The table holds the substitution energy and change in volume per atom of 14 molybdenum-doped crystals that contain nitrogen. All values are my own calculations with PET-OMat-S, run in UPET.

\begin{tabular}{lrrrr}
\hline
crystal & crystal structure & defect & substitution energy (eV) & change in volume (\%) \\
\hline
ZrTi2N3 & P-3m1 & Mo-doped, cell of 24 atoms & 2.84 & 0.3 \\
TiN & I4/mmm & Mo-doped, +2.25\% biaxial strain in the (001) plane, cell of 32 atoms & 2.95 & 0.2 \\
HfTi2CN2 & Imm2 & Mo-doped, cell of 30 atoms & 2.37 & 0.2 \\
Zr3VN4 & Pm-3m & Mo-doped, cell of 32 atoms & 1.26 & 0.2 \\
WN & WC type & Mo-doped, cell of 36 atoms & -0.46 & -0.1 \\
HfWN2 & P-6m2 & Mo-doped, cell of 36 atoms & -0.19 & -0.1 \\
VWN2 & Pmm2 & Mo-doped, cell of 32 atoms & -0.30 & -0.2 \\
Ta2NbN3 & P-6 & Mo-doped, cell of 36 atoms & 1.75 & -0.5 \\
ZrN & I4/mmm & Mo-doped, −0.75\% biaxial strain in the (001) plane, cell of 32 atoms & 3.17 & -0.5 \\
Ta4CN & P-3m1 & Mo-doped, cell of 24 atoms & 0.73 & -0.5 \\
Hf2NbCN2 & P3m1 & Mo-doped, cell of 24 atoms & 3.04 & -0.9 \\
Hf7TiC4N4 & Pmm2 & Mo-doped, cell of 32 atoms & 2.85 & -1.0 \\
ZrTi3N4 & Cmmm & Mo-doped, cell of 32 atoms & 2.59 & -1.2 \\
HfTaCN & Cm & Mo-doped, cell of 24 atoms & 2.03 & -1.8 \\
\hline
\end{tabular}

Knowing the substitution energy of a crystal in this table tells me little about its change in volume per atom.

For the defect energies I assume neutral defects and atoms exchanged with the pure elements.